Density and mean nearest-neighbour distance of crystals of three elements

Using SevenNet with SevenNet-0, we calculated the density and mean nearest-neighbour distance of 14 crystals of three elements. The table summarises these values. The mean atomic mass is not a calculated result. It follows directly from the chemical formula.

| crystal | structure | density (g/cm³) | mean atomic mass (u) | mean nearest-neighbour distance (Å) |
|---|---|---|---|---|
| Ta2Si3Ge | C2 | 9.40 | 86.5 | 2.614 |
| NbCoCu | Imma | 9.06 | 71.8 | 2.522 |
| Co3Ni3Cu2 | P4mm | 8.95 | 60.0 | 2.478 |
| Mn2FeGe | Ama2 | 8.39 | 59.6 | 2.447 |
| HfGeO4 | P-4m2 | 8.04 | 52.5 | 1.963 |
| NdGaO3 | cubic perovskite | 7.45 | 52.4 | 2.101 |
| Zr3Ge3N8 | R-3m | 5.90 | 43.1 | 2.070 |
| CsPbF3 | Amm2 | 5.71 | 79.4 | 2.601 |
| SrNbO3 | cubic perovskite | 5.55 | 45.7 | 2.214 |
| Ti2CrN3 | P-3m1 | 5.51 | 31.6 | 2.095 |
| NbNF | Pmn2_1 | 5.24 | 42.0 | 2.071 |
| ZnSiAs2 | I-42d | 4.50 | 60.8 | 2.421 |
| GaHF2 | P4/mmm | 3.54 | 27.2 | 1.810 |
| TiGe2O6 | C222 | 2.95 | 32.1 | 1.758 |

Among these crystals, Ta2Si3Ge has the largest mean nearest-neighbour distance, at 2.614 Å, and TiGe2O6 the smallest mean nearest-neighbour distance, at 1.758 Å. There is a general tendency for the mean atomic mass to be higher in crystals whose mean nearest-neighbour distance is larger. An exception appears with Ti2CrN3 and HfGeO4. The mean atomic mass of Ti2CrN3 is lower (31.6 u, against 52.5 u for HfGeO4), even though Ti2CrN3 has the larger mean nearest-neighbour distance (2.095 Å, against 1.963 Å).